# Point defects in crystals that contain silver: distance to the site's neighbours, maximum gap near the Fermi level and change in volume per atom

The following 12 point defects in crystals that contain silver were calculated with r2SCAN in VASP, and the table reports their distance to the site's neighbours, maximum gap near the Fermi level and change in volume per atom.

| crystal | crystal structure | defect | mean distance to neighbours (Å) | max. gap near the Fermi level (eV) | change in volume (%) |
|---|---|---|---|---|---|
| AgCSN | Pnnm | Bi-doped, cell of 32 atoms | 2.2293 | 1.722 | 3.421 |
| Cs2AgAuCl6 | I4/mmm | Br-doped, cell of 30 atoms | 2.4709 | 1.783 | 0.997 |
| VAg3Te4 | P-43m | 25% Bi | 2.7681 | 0.491 | -1.051 |
| AlGaAg2Te4 | I-4 | Ge-doped, cell of 32 atoms | 2.7483 | 0.389 | 0.908 |
| AgSbO3 | Fd-3m | Au-doped, cell of 40 atoms | 2.5673 | 0.531 | -0.028 |
| GaAgO2 | R-3m | 14.3% Hg | 2.2419 | 0.474 | 1.495 |
| CrAgSe2 | R3m | Cu-doped, cell of 28 atoms | 2.5470 | 0.423 | -1.288 |
| GaAgSe2 | I-42d | Cl-doped, cell of 32 atoms | 2.7449 | 0.719 | 1.523 |
| ScZrAgS4 | Imma | Cl-doped, cell of 28 atoms | 2.7633 | 0.987 | 0.270 |
| AgAuF4 | I4/mcm | K-doped, cell of 24 atoms | 2.6360 | 1.279 | 3.363 |
| Ag2CO3 | P2_1/m | Pb-doped, cell of 36 atoms | 2.4380 | 1.003 | 2.644 |
| LiGa2AgTe4 | I-4 | K-doped, cell of 32 atoms | 3.1552 | 1.486 | 3.738 |

Crystals with a larger maximum gap near the Fermi level tend to have a larger change in volume per atom as well, although the trend is not without exceptions. Br-doped Cs2AgAuCl6 and K-doped AgAuF4 run counter to this tendency. Br-doped Cs2AgAuCl6 has the larger maximum gap near the Fermi level of the two, 1.783 eV against 1.279 eV, but a smaller change in volume per atom, 0.997 % against 3.363 %.